**Phonon-limited resistivity at 300 K and elastic constant C13 for a set of crystals of space group P-6m2**

Below are phonon-limited resistivity at 300 K and elastic constant C13 of 14 crystals of space group P-6m2. They come from r2SCAN calculations run in the unnamed code.

<table>
<tr><th>crystal</th><th>resistivity from phonons at 300 K (μΩ cm)</th><th>C13 (GPa)</th></tr>
<tr><td>BaAlGa</td><td>75</td><td>16</td></tr>
<tr><td>ZrMoN2</td><td>74</td><td>211</td></tr>
<tr><td>VWC2</td><td>68</td><td>160</td></tr>
<tr><td>W2SiB</td><td>48</td><td>199</td></tr>
<tr><td>TaMoC2</td><td>38</td><td>151</td></tr>
<tr><td>TiGa2Ag</td><td>35</td><td>78</td></tr>
<tr><td>Mo2AsN</td><td>31</td><td>196</td></tr>
<tr><td>ZrTaN2</td><td>28</td><td>161</td></tr>
<tr><td>Mo2BAs</td><td>26</td><td>173</td></tr>
<tr><td>Mo2GeC</td><td>23</td><td>176</td></tr>
<tr><td>TaNb2CN2</td><td>20</td><td>124</td></tr>
<tr><td>VWN2</td><td>17</td><td>191</td></tr>
<tr><td>W2SiGe</td><td>15</td><td>191</td></tr>
<tr><td>Mo2AsP</td><td>13</td><td>150</td></tr>
</table>

- Of all entries, ZrMoN2 has the highest elastic constant C13 (211 GPa). BaAlGa has the lowest (16 GPa).
- Knowing the phonon-limited resistivity at 300 K of a crystal here says little about its elastic constant C13.
- Consider BaAlGa and ZrMoN2. Their phonon-limited resistivity at 300 K is almost equal, at 75 μΩ cm and 74 μΩ cm. Their elastic constant C13 is not, at 16 GPa and 211 GPa.